## Calculated net spin moment per atom and band gap of crystals that contain fluorine

6 crystals that contain fluorine are listed below with their net spin moment per atom and band gap. All values were calculated with BLYP in VASP. Geometries come from an earlier relaxation with PBEsol.

\begin{tabular}{lrr}
\hline
crystal & net moment per atom (μB) & band gap (eV) \\
\hline
ZrVF6 (Fm-3m) & 0.0 & 1.007 \\
MnNiF6 (R-3) & 0.6 & 1.076 \\
MnFeF6 (R-3) & 0.9 & 0.000 \\
TiMnF6 (R-3) & 0.6 & 1.040 \\
MnCoF6 (R-3) & 0.8 & 0.000 \\
NiF2 (rutile) & 0.0 & 1.435 \\
\hline
\end{tabular}

A larger band gap mostly goes with a smaller net spin moment per atom in this table. Compare MnNiF6 and ZrVF6: band gap 1.076 eV against 1.007 eV, net spin moment per atom 0.6 μB against 0.0 μB. Despite the larger band gap, MnNiF6 has the larger net spin moment per atom.